### Calculated layer spacing and mean nearest-neighbour distance of sheets that contain selenium

For 19 sheets that contain selenium, the layer spacing and mean nearest-neighbour distance were calculated with PET-OMat-S+D3(BJ) using UPET, and the results are given below.

```json
[
  {"crystal": "Mo3SeS5", "form": "2 layers", "layer spacing (Å)": 6.1546, "mean nearest-neighbour distance (Å)": 2.41},
  {"crystal": "Mo2SeS3", "form": "2 layers", "layer spacing (Å)": 6.2076, "mean nearest-neighbour distance (Å)": 2.42},
  {"crystal": "MoSeS", "form": "3 layers", "layer spacing (Å)": 6.2504, "mean nearest-neighbour distance (Å)": 2.44},
  {"crystal": "GaSe", "form": "turned 180°, Se over Ga", "layer spacing (Å)": 7.9714, "mean nearest-neighbour distance (Å)": 2.46},
  {"crystal": "GeSeS", "form": "4 layers", "layer spacing (Å)": 5.9743, "mean nearest-neighbour distance (Å)": 2.48},
  {"crystal": "GaInSeS", "form": "turned 180°, Se over In", "layer spacing (Å)": 8.0480, "mean nearest-neighbour distance (Å)": 2.51},
  {"crystal": "TiSe2", "form": "turned 180°, Se over Se", "layer spacing (Å)": 6.6971, "mean nearest-neighbour distance (Å)": 2.56},
  {"crystal": "Hf2Se3S", "form": "2 layers", "layer spacing (Å)": 6.0512, "mean nearest-neighbour distance (Å)": 2.61},
  {"crystal": "HfSe2", "form": "2 layers", "layer spacing (Å)": 6.0926, "mean nearest-neighbour distance (Å)": 2.67},
  {"crystal": "ZrHfSnSe6", "form": "2 layers", "layer spacing (Å)": 6.0844, "mean nearest-neighbour distance (Å)": 2.69},
  {"crystal": "ScSbTeSe2", "form": "3 layers", "layer spacing (Å)": 9.5558, "mean nearest-neighbour distance (Å)": 2.80},
  {"crystal": "ScSb3Te2Se4", "form": "2 layers", "layer spacing (Å)": 9.7031, "mean nearest-neighbour distance (Å)": 2.80},
  {"crystal": "Bi2Se3", "form": "3 layers", "layer spacing (Å)": 9.5207, "mean nearest-neighbour distance (Å)": 2.90},
  {"crystal": "BiSbTeSe2", "form": "3 layers", "layer spacing (Å)": 9.6432, "mean nearest-neighbour distance (Å)": 2.91},
  {"crystal": "InSbTe2Se", "form": "3 layers", "layer spacing (Å)": 9.5465, "mean nearest-neighbour distance (Å)": 2.91},
  {"crystal": "BiSb3Te5Se", "form": "3 layers", "layer spacing (Å)": 9.9102, "mean nearest-neighbour distance (Å)": 2.97},
  {"crystal": "BiSbTe2Se", "form": "3 layers", "layer spacing (Å)": 9.8857, "mean nearest-neighbour distance (Å)": 3.01},
  {"crystal": "Bi2Te2Se", "form": "2 layers", "layer spacing (Å)": 9.9178, "mean nearest-neighbour distance (Å)": 3.05},
  {"crystal": "Bi5SbTe8Se", "form": "2 layers", "layer spacing (Å)": 10.0952, "mean nearest-neighbour distance (Å)": 3.06}
]
```

A larger mean nearest-neighbour distance is, as a rule, accompanied by a larger layer spacing. Compare ZrHfSnSe6 and GaSe: the mean nearest-neighbour distance is 2.69 Å for ZrHfSnSe6 and 2.46 Å for GaSe, while the layer spacing is 6.0844 Å and 7.9714 Å. So the crystal with the larger mean nearest-neighbour distance here has the smaller layer spacing. Another case runs against the trend: Hf2Se3S has a larger mean nearest-neighbour distance than MoSeS (2.61 Å and 2.44 Å), but the layer spacing of Hf2Se3S is smaller, with 6.0512 Å against 6.2504 Å. At 3.06 Å, the mean nearest-neighbour distance of Bi5SbTe8Se is the largest in the table. The smallest is that of Mo3SeS5, at 2.41 Å.